For 9 crystals that contain calcium we computed the minimum direct gaps with PBEsol in FLEUR, and the results are collected in the table. Before these calculations, the structures had already been relaxed with PBE. The mean atomic mass is not a calculated property here. It is taken straight from the composition given by the formula.

```json
[
  {"crystal": "CaHCl (P6_3/mmc)", "minimum direct gap (eV)": 3.5, "mean atomic mass (u)": 25.51},
  {"crystal": "Ca4ZnO5 (I4/mmm)", "minimum direct gap (eV)": 2.6, "mean atomic mass (u)": 30.57},
  {"crystal": "CaS (rock salt)", "minimum direct gap (eV)": 3.1, "mean atomic mass (u)": 36.07},
  {"crystal": "BaCaZr2O6 (Cmmm)", "minimum direct gap (eV)": 3.3, "mean atomic mass (u)": 45.59},
  {"crystal": "BaCaSn2O6 (P4/mmm)", "minimum direct gap (eV)": 1.5, "mean atomic mass (u)": 51.08},
  {"crystal": "CaZr2PbO6 (P4/mmm)", "minimum direct gap (eV)": 2.8, "mean atomic mass (u)": 52.57},
  {"crystal": "CaBi2O4 (spinel)", "minimum direct gap (eV)": 1.7, "mean atomic mass (u)": 74.58},
  {"crystal": "CaCdAsBr (Pmm2)", "minimum direct gap (eV)": 1.4, "mean atomic mass (u)": 76.83},
  {"crystal": "CaMg2Bi2 (P-3m1)", "minimum direct gap (eV)": 0.4, "mean atomic mass (u)": 101.33}
]
```

The mean atomic mass and the minimum direct gap broadly run against each other here. Where the mean atomic mass is higher, the minimum direct gap is mostly smaller. The tendency does not hold for BaCaZr2O6 and Ca4ZnO5. The mean atomic mass of BaCaZr2O6 is higher, 45.59 u compared with 30.57 u, but its minimum direct gap, 3.3 eV, is larger than that of Ca4ZnO5, 2.6 eV. In the minimum direct gap column the two ends are CaHCl and CaMg2Bi2: CaHCl has the largest minimum direct gap with 3.5 eV, and CaMg2Bi2 the smallest minimum direct gap with 0.4 eV.